Listed here are 6 crystals that contain thorium together with their mean nearest-neighbour distance and formation energy, each obtained from a PBEsol calculation in VASP 6.6.1.

| crystal | structure | mean nearest-neighbour distance (Å) | formation energy (eV/atom) |
|---|---|---|---|
| ThGa | Pnma | 2.84 | -0.54 |
| ThCo2 | P6/mmm | 2.50 | -0.23 |
| Th2MnN3 | Immm | 2.12 | -1.52 |
| ThSbSe | P4/nmm | 3.00 | -1.30 |
| Th2AlH4 | I4/mcm | 2.19 | -0.52 |
| ThSb | CsCl type | 3.30 | -0.86 |

No clear connection between the mean nearest-neighbour distance and the formation energy can be seen among these crystals. The mean nearest-neighbour distance ranges from 2.12 Å for Th2MnN3 to 3.30 Å for ThSb.